### Crystals of space group Cm compared by electronic permittivity and effective hole mass

The table below lists the electronic permittivity and effective hole mass of 11 crystals of space group Cm, calculated with PBE in VASP 6.6.1.

```
crystal      electronic relative permittivity  hole mass (mₑ)
Sc2AlInN4                                8.78           0.494
ScAl2GaN4                                5.57           2.223
Na2LiC3N3O3                              2.21           2.561
AlBN2                                    5.13           0.820
Al4As3F3                                 6.52           0.303
YAlO3                                    3.80           2.634
TaNbO5                                   3.98           1.269
TiSiN2O                                  5.36           1.396
MgBeO2                                   3.09           1.168
Al6SbAs4P                                9.85           0.239
Y2HfTiO7                                 3.84           1.553
```

As a rule, the effective hole mass goes down as the electronic permittivity goes up, though not in every case. ScAl2GaN4 does not fit this tendency. Its electronic permittivity is higher than that of MgBeO2 (5.57 against 3.09), yet its effective hole mass is larger (2.223 mₑ against 1.168 mₑ).

On average, the electronic permittivity comes to 3.71 for the 6 crystals that contain oxygen and to 7.17 for the remaining ones. The electronic permittivity ranges from 2.21 for Na2LiC3N3O3 up to 9.85 for Al6SbAs4P. YAlO3 and Y2HfTiO7 have nearly the same electronic permittivity (3.80 and 3.84) but clearly different effective hole masses (2.634 mₑ and 1.553 mₑ). Calculations of this type leave open whether every one of these crystals can be made, and some have only ever existed on paper.